Below are the Fermi velocity and formation energy of 13 crystals of space group Pmm2. They come from PBEsol calculations in CP2K. The mean atomic mass is not a calculated result. It follows from the formula.

```
crystal,mean Fermi velocity (×10⁵ m/s),formation energy (eV/atom),mean atomic mass (u)
KVSeO,2.77,-1.2579,46.25
TiWC2,2.68,-0.1903,63.93
NbWC2,3.67,-0.2186,75.19
TiSnPbC,3.11,1.0276,96.45
Cu3Au,8.46,0.0039,96.90
CsGaTeSe,3.38,-0.5647,102.30
CuPtMo2,3.75,-0.0663,112.63
PtRhMo2,5.36,-0.3126,122.47
In3Au,12.44,-0.0091,135.36
ZnHg2Pd,9.07,-0.1100,143.25
PtRuW2,4.31,-0.1429,165.96
AgAu3,10.92,-0.0307,174.69
PtIrW2,5.67,-0.3271,188.75
```

The Fermi velocity largely follows the mean atomic mass. Crystals with a higher mean atomic mass mostly show a higher Fermi velocity. PtIrW2 and In3Au go against this trend. The mean atomic mass of PtIrW2 is higher (188.75 u against 135.36 u). Yet its Fermi velocity is lower: 5.67 ×10⁵ m/s against 12.44 ×10⁵ m/s. The Fermi velocity is highest for In3Au, at 12.44 ×10⁵ m/s, and lowest for TiWC2, at 2.68 ×10⁵ m/s.